We calculated the band gap, bulk modulus, maximum zone-centre phonon frequency without LO shift and minimum optical phonon frequency for 6 crystals that contain tin and collected the results in the table below. The method was PBE+D3(BJ), and the program was SIESTA.

| crystal | structure | band gap (eV) | bulk modulus (GPa) | max. phonon at Γ, no LO shift (cm⁻¹) | min. optical phonon at Γ (cm⁻¹) |
|---|---|---|---|---|---|
| SiSnC2 | P6_3mc | 1.08 | 157.3 | 877.60 | 84.8 |
| ZnAl2SnO6 | P-3m1 | 0.00 | 111.1 | 841.24 | 69.1 |
| MgSnN2 | R3m | 0.00 | 114.1 | 644.15 | 109.0 |
| MgSnN2 | P3m1 | 0.00 | 111.7 | 641.57 | 122.8 |
| ZnSn3O4 | Pmm2 | 0.68 | 24.4 | 517.10 | 57.2 |
| KAgSnF6 | F-43m | 1.53 | 37.1 | 512.34 | -84.3 |

When we sorted the crystals by band gap, the minimum optical phonon frequency mostly went the other way: where the band gap was larger, the minimum optical phonon frequency was usually lower. Not all crystals followed this. Compared with ZnAl2SnO6, SiSnC2 had a larger band gap, 1.08 eV against 0.00 eV, and still a higher minimum optical phonon frequency, 84.8 cm⁻¹ against 69.1 cm⁻¹. When we read the phonon table, we treated every negative frequency as an imaginary one. An imaginary frequency indicated that the structure was not stable in this form.